Calculated Young's modulus, elastic constant C44, density of states near the Fermi level and bulk modulus for crystals of space group P-43m

Calculated Young's modulus, elastic constant C44, density of states near the Fermi level and bulk modulus of 7 crystals of space group P-43m. Method LDA, program CP2K.

| crystal | Young's modulus (GPa) | C44 (GPa) | DOS within 0.2 eV of the Fermi level (states/eV per atom) | bulk modulus (GPa) |
|---|---|---|---|---|
| Ga4Sb3P | 93 | 46.5 | 0.02 | 61.71 |
| Ge7Sn | 116 | 57.9 | 0.02 | 66.89 |
| In3BN4 | 218 | 107.7 | 0.04 | 182.37 |
| Si7C | 190 | 93.5 | 0.04 | 114.40 |
| Ge7C | 149 | 72.9 | 0.07 | 88.88 |
| Sn5C3 | 134 | 63.0 | 0.14 | 98.42 |
| TiAl3N4 | 249 | 131.3 | 0.47 | 200.72 |

On the whole, the higher the bulk modulus, the higher the density of states near the Fermi level. For In3BN4 the bulk modulus is higher than for Sn5C3 (182.37 GPa, 98.42 GPa), but the density of states near the Fermi level is lower (0.04 states/eV per atom, 0.14 states/eV per atom).